The density, bulk modulus and shear modulus listed here for 10 crystals that contain antimony are calculated values (optB88-vdW, CP2K).

| crystal | density (g/cm³) | bulk modulus (GPa) | shear modulus (GPa) |
|---|---|---|---|
| Ba3SrBiSb (Imm2) | 5.2 | 25.4 | 15 |
| AlIn2Sb2As (I-4m2) | 4.9 | 43.8 | 23 |
| AlGaInSb3 (P3m1) | 4.9 | 41.6 | 24 |
| Ba3SrSb2 (Immm) | 4.8 | 26.6 | 15 |
| ZnGeSbP (I2_12_12_1) | 4.8 | 54.1 | 31 |
| AlGa3Sb3P (R3m) | 4.7 | 49.8 | 31 |
| Al2Ga2Sb3P (Cmm2) | 4.4 | 52.0 | 32 |
| Ca6BiSbN2 (Fm-3m) | 4.3 | 58.0 | 49 |
| AlGaSbP (Pmm2) | 4.1 | 59.5 | 37 |
| Al6Sb3As2P (Cm) | 3.7 | 58.1 | 36 |

Sorting by density roughly reverses the order by bulk modulus, with lower bulk moduli mostly among crystals of higher density. The tendency fails for AlIn2Sb2As compared with Ba3SrSb2. Its density is higher (4.9 g/cm³ against 4.8 g/cm³), but its bulk modulus is higher (43.8 GPa against 26.6 GPa). No crystal in the table exceeds Ba3SrBiSb in density (5.2 g/cm³), and none falls below Al6Sb3As2P (3.7 g/cm³).